### Formation energy, volume per atom and density of crystals of four elements: calculated values

Using UPET 0.3.1 with PET-OMat-S, I calculated the formation energy, volume per atom and density of 10 crystals of four elements, and these are the values. I list the mean atomic mass for reference. It comes from the formula, not from the calculations.

```
crystal       structure  formation energy (eV/atom)  volume per atom (Å³)  density (g/cm³)  mean atomic mass (u)
Cd2GeSnAs4           P1                     -0.0551                28.283             5.25                 89.48
SiGe2SnS8            C2                     -0.3563                25.701             2.95                 45.71
Ga4In4As3P5          Cm                     -0.2823                24.677             4.70                 69.86
MgCr4CuSe8        F-43m                     -0.6023                21.196             5.19                 66.26
Nb2Si2Ge3C         Fmm2                      0.2596                17.749             5.52                 58.99
Pd3Pt3Si2Ge          Pm                     -0.6277                15.003            12.71                114.81
Al2NiCu2Ag3        Amm2                     -0.0804                14.615             8.00                 70.42
Al2GaIn3N6         P3m1                     -0.4517                13.470             5.67                 46.02
SiGe2SnC4    I2_12_12_1                      0.3458                12.675             5.57                 42.51
LiFe6Si3Ge          R3m                     -0.2893                12.059             6.25                 45.35
```

- Of all entries, Cd2GeSnAs4 shows the largest volume per atom, at 28.283 Å³, while the smallest volume per atom belongs to LiFe6Si3Ge, at 12.059 Å³.
- In general, where the density is higher, the volume per atom tends to be smaller.
- This does not hold for Pd3Pt3Si2Ge and SiGe2SnC4. With 12.71 g/cm³ against 5.57 g/cm³, Pd3Pt3Si2Ge has the higher density, yet its volume per atom is larger: 15.003 Å³ against 12.675 Å³.
- I find Pd3Pt3Si2Ge denser than SiGe2SnC4, although its volume per atom is larger. The explanation is the mean atomic mass, which is 114.81 u for Pd3Pt3Si2Ge and 42.51 u for SiGe2SnC4.
- The mean volume per atom is 22.220 Å³ for the 3 crystals that contain tin and 16.967 Å³ for the remaining ones.
- For Cd2GeSnAs4 the density is 5.25 g/cm³ and the volume per atom 28.283 Å³. For MgCr4CuSe8 the density is similar at 5.19 g/cm³, but the volume per atom is clearly different at 21.196 Å³.